We calculate the ionisation energy, minimum direct gap and electron affinity of 6 films that contain calcium with LDA, running CP2K, and collect the results in this table. All structures use geometries that r2SCAN relaxed beforehand.

```
crystal            crystal structure    film  ionisation energy (eV)  minimum direct gap (eV)  electron affinity (eV)
CsCaBr3(10-10)              P6_3/mmc  13.4 Å                    6.34                     4.12                    2.22
CaMoO4(001)                   I4_1/a   8.5 Å                    7.75                     3.30                    4.45
CaTiO3(001)                     Pnma   8.0 Å                    6.41                     2.11                    4.31
CaSe(001)                  rock salt  14.7 Å                    5.07                     2.07                    3.00
CaZn2Sb2(10-11)                P-3m1  13.6 Å                    4.09                     0.41                    3.84
CaZrNi2Sb2(11-20)                R3m   8.7 Å                    4.00                     0.23                    3.81
```

The ionisation energy and the minimum direct gap tend to rise together: a higher ionisation energy usually comes with a larger minimum direct gap. Compare CaMoO4(001) with CsCaBr3(10-10): CaMoO4(001) has a higher ionisation energy (7.75 eV against 6.34 eV), and still its minimum direct gap is smaller (3.30 eV against 4.12 eV). CaZrNi2Sb2(11-20) shows the lowest ionisation energy (4.00 eV), while CaMoO4(001) shows the highest (7.75 eV). Nearly equal ionisation energies (6.34 eV for CsCaBr3(10-10), 6.41 eV for CaTiO3(001)) go with clearly different minimum direct gaps (4.12 eV and 2.11 eV).